## Minimum direct gaps computed for a set of crystals of four elements

Using HSE06@PBE in GPAW, we computed the minimum direct gaps of 12 crystals of four elements. The table summarizes these results. All structures had been relaxed with PBE before these calculations. The mean atomic mass column requires no calculation. The formula alone determines it.

| crystal | structure | minimum direct gap (eV) | mean atomic mass (u) |
|---|---|---|---|
| MgPbSeS | P3m1 | 1.6 | 85.63 |
| AlGaInP3 | Cm | 2.3 | 50.74 |
| Cs2Pb2I3Cl3 | P-4m2 | 2.5 | 116.73 |
| Mg2ZnSi3N6 | Cm | 2.6 | 23.52 |
| Al2Ga3InN6 | Cm | 2.8 | 38.50 |
| NaLiNb2O6 | R32 | 4.2 | 31.17 |
| Si2SnCO8 | P3 | 4.5 | 26.24 |
| CaHf2PbO6 | P4/mmm | 4.7 | 70.03 |
| LuYAl2O6 | I-42m | 5.7 | 41.38 |
| MgHfTa2O8 | P2 | 5.8 | 57.72 |
| LaYAl2O6 | R32 | 6.7 | 37.78 |
| LuYAl2O6 | R32 | 7.1 | 41.38 |

At 7.1 eV, LuYAl2O6 (R32) shows the largest minimum direct gap of the set. MgPbSeS shows the smallest, with 1.6 eV. Knowing the minimum direct gap of a crystal here does not indicate its mean atomic mass in any clear way. The mean minimum direct gap is 5.5 eV over the 7 crystals that contain oxygen. It is 2.4 eV over the remaining crystals.